## Computed mean nearest-neighbour distance and density, crystals that contain sulfur

Calculations with SevenNet-l3i5 in SevenNet gave the mean nearest-neighbour distance and density shown below for 10 crystals that contain sulfur. The column for mean atomic mass follows directly from each formula and involves no calculation of the crystal.

```
crystal       structure  mean nearest-neighbour distance (Å)  density (g/cm³)  mean atomic mass (u)
Ga2S3              R-3c                               2.4093            4.160                 47.13
KTaSO2           P4/mmm                               2.2854            5.803                 56.82
SnS2             P6_222                               2.4339            2.708                 60.94
Zn5Sn2SeS6          R3m                               2.4288            4.194                 59.69
CdCu2SiSe2S2       Fmm2                               2.2974            4.776                 61.21
Hf2S           P6_3/mmc                               2.6294           11.030                129.68
Mg2Zn2Cd2SO5         Cm                               2.0609            4.739                 43.02
GaPd3BiS2          R-3m                               2.5255            8.200                 94.58
LiTi4CuS8         F-43m                               2.3378            3.357                 37.03
Al2CS              R-3m                               2.2398            3.233                 24.51
```

Sorting by mean nearest-neighbour distance shows a tendency: a larger mean nearest-neighbour distance is usually paired with a higher mean atomic mass. The tendency does not hold for Ga2S3 and CdCu2SiSe2S2. Although Ga2S3 has the larger mean nearest-neighbour distance, 2.4093 Å against 2.2974 Å, its mean atomic mass of 47.13 u is lower than the 61.21 u of CdCu2SiSe2S2. Hf2S has the largest mean nearest-neighbour distance in the table, 2.6294 Å, and Mg2Zn2Cd2SO5 the smallest, 2.0609 Å.